## Single layers: effective electron mass and minimum direct gap

We report here the effective electron mass and minimum direct gap of 14 single layers, as calculated at the GLLB-SC level in GPAW. All calculations were carried out on structures relaxed beforehand with PBE+D3(BJ).

<table>
<tr><th>crystal</th><th>electron mass (mₑ)</th><th>minimum direct gap (eV)</th></tr>
<tr><td>ZrGeTe4</td><td>0.495</td><td>1.3</td></tr>
<tr><td>HfS3</td><td>0.436</td><td>2.1</td></tr>
<tr><td>Ti2CO2</td><td>0.496</td><td>2.2</td></tr>
<tr><td>ZrSeS</td><td>0.449</td><td>2.2</td></tr>
<tr><td>HfSe2</td><td>0.351</td><td>2.2</td></tr>
<tr><td>ZrHf3S8</td><td>0.458</td><td>2.3</td></tr>
<tr><td>W2Se3S</td><td>0.403</td><td>2.3</td></tr>
<tr><td>W2SeS3</td><td>0.363</td><td>2.5</td></tr>
<tr><td>WS2</td><td>0.313</td><td>2.6</td></tr>
<tr><td>InSe</td><td>0.214</td><td>2.9</td></tr>
<tr><td>GaSe</td><td>0.179</td><td>3.4</td></tr>
<tr><td>HfNCl</td><td>0.473</td><td>3.8</td></tr>
<tr><td>GaS</td><td>0.579</td><td>4.4</td></tr>
<tr><td>CaClF</td><td>0.844</td><td>7.0</td></tr>
</table>

The data show no consistent trend linking the effective electron mass to the minimum direct gap. The 3 crystals that contain zirconium have a mean minimum direct gap of 1.9 eV, compared with 3.2 eV for the remainder.